The unnamed code was used with r2SCAN+rVV10 to calculate lattice parameter a, lattice parameter b and density. The calculations cover 11 crystals of space group Pmmm that contain oxygen. The table below gives the results.

| crystal | a (Å) | b (Å) | density (g/cm³) |
|---|---|---|---|
| SiGe3O8 | 2.82 | 6.1264 | 5.83 |
| TiGe3O8 | 2.88 | 6.2979 | 5.71 |
| Ge3SnO8 | 2.96 | 6.3356 | 6.46 |
| ZrHfSi2O8 | 2.96 | 6.4249 | 6.04 |
| ZrHfGe2O8 | 3.06 | 6.5676 | 6.77 |
| ZrHfTi2O8 | 3.11 | 6.6576 | 5.92 |
| ZrHfSn2O8 | 3.21 | 6.7830 | 7.12 |
| SrHfTiPbO6 | 4.04 | 5.6455 | 7.92 |
| SrCaHfSnO6 | 4.07 | 5.7234 | 6.47 |
| SrHfSnPbO6 | 4.10 | 5.7592 | 8.38 |
| BaSrHfSnO6 | 4.12 | 5.7951 | 7.40 |

The density ranges from 5.71 g/cm³ for TiGe3O8 to 8.38 g/cm³ for SrHfSnPbO6. The density and the lattice parameter a mostly rise together. Where the density is higher, the lattice parameter a is usually larger too. The tendency does not hold for every pair. For Ge3SnO8, the density is higher than for ZrHfTi2O8 (6.46 g/cm³ and 5.92 g/cm³), but the lattice parameter a is smaller (2.96 Å and 3.11 Å). Compare Ge3SnO8 with SrCaHfSnO6. Their density values, 6.46 g/cm³ and 6.47 g/cm³, are nearly the same. Their lattice parameter a values, 2.96 Å and 4.07 Å, are clearly different.

The results say nothing about whether every crystal can be made. Some of these crystals exist only on paper.